The table lists the Debye temperature, longitudinal speed of sound and elastic constant C44 of 13 crystals of two elements, calculated with SCAN in VASP.

| crystal | structure | elastic Debye temperature (K) | longitudinal speed of sound (km/s) | C44 (GPa) |
|---|---|---|---|---|
| AlPd | CsCl type | 399.1 | 5.78 | 93.1 |
| HfO2 | P4_2/mnm | 500.1 | 6.43 | 114.1 |
| GaAs | zinc blende | 315.1 | 4.75 | 46.8 |
| MgAu3 | Cu3Au type | 162.8 | 3.31 | 28.1 |
| TaC | rock salt | 590.5 | 6.71 | 188.3 |
| HfRu | CsCl type | 368.6 | 5.10 | 92.9 |
| TiO2 | P4_2/mnm | 770.7 | 9.48 | 116.4 |
| LiF | rock salt | 782.0 | 7.80 | 67.7 |
| MgAg | CsCl type | 314.4 | 4.53 | 56.7 |
| GaAu3 | Cu3Au type | 54.2 | 3.01 | 2.4 |
| CaPd | CsCl type | 213.2 | 4.08 | 21.2 |
| AlSb | wurtzite | 295.4 | 4.85 | 25.8 |
| ZrN | rock salt | 668.3 | 8.07 | 122.5 |

- A higher longitudinal speed of sound tends to go with a higher Debye temperature.
- Compare TiO2 with LiF: longitudinal speed of sound 9.48 km/s against 7.80 km/s, Debye temperature 770.7 K against 782.0 K. The longitudinal speed of sound of TiO2 is higher, and still its Debye temperature is lower.
- At 9.48 km/s, the longitudinal speed of sound of TiO2 is the highest in the table. At 3.01 km/s, that of GaAu3 is the lowest.